The table below lists the substitution energy, change in volume per atom and distance to the site's neighbours of 9 point defects in crystals that contain magnesium, all calculated with PET-OMat-S in UPET.

```
crystal      crystal structure                      defect  substitution energy (eV)  change in volume (%)  mean distance to neighbours (Å)
Mg2Cd2Te3Se               Amm2  Bi-doped, cell of 32 atoms                     2.291                  1.85                            2.866
MgZn2Te3                  Imm2  Al-doped, cell of 30 atoms                     0.601                  0.65                            2.676
MgCr5Se8                 F-43m  Cl-doped, cell of 28 atoms                    -0.409                  0.39                            2.620
Mg2WB6                  P6/mmm  Cd-doped, cell of 36 atoms                     2.338                  1.66                            2.581
MgHfB4                    Pmmm  Cd-doped, cell of 24 atoms                     2.451                  1.53                            2.576
Mg2ZnCu3                  R-3m  Li-doped, cell of 24 atoms                     0.436                 -0.23                            2.483
Mg3Zn2O5                  Immm  In-doped, cell of 50 atoms                     1.449                  1.91                            2.201
MgSiO3                     R-3  Ga-doped, cell of 40 atoms                     3.766                  2.46                            1.984
MgTiO3                     R3c  Ta-doped, cell of 40 atoms                     0.285                  0.54                            1.918
```

The table spans substitution energy values from -0.409 eV for Cl-doped MgCr5Se8 up to 3.766 eV for Ga-doped MgSiO3. Crystals with a higher substitution energy tend to have a larger change in volume per atom as well, though there are exceptions. Exceptions exist. Take Cd-doped MgHfB4: its substitution energy, 2.451 eV, is higher than that of In-doped Mg3Zn2O5, 1.449 eV. Yet its change in volume per atom, 1.53 %, is smaller than that of In-doped Mg3Zn2O5, 1.91 %. All defects are neutral, and their energies refer to atoms exchanged with the pure elements.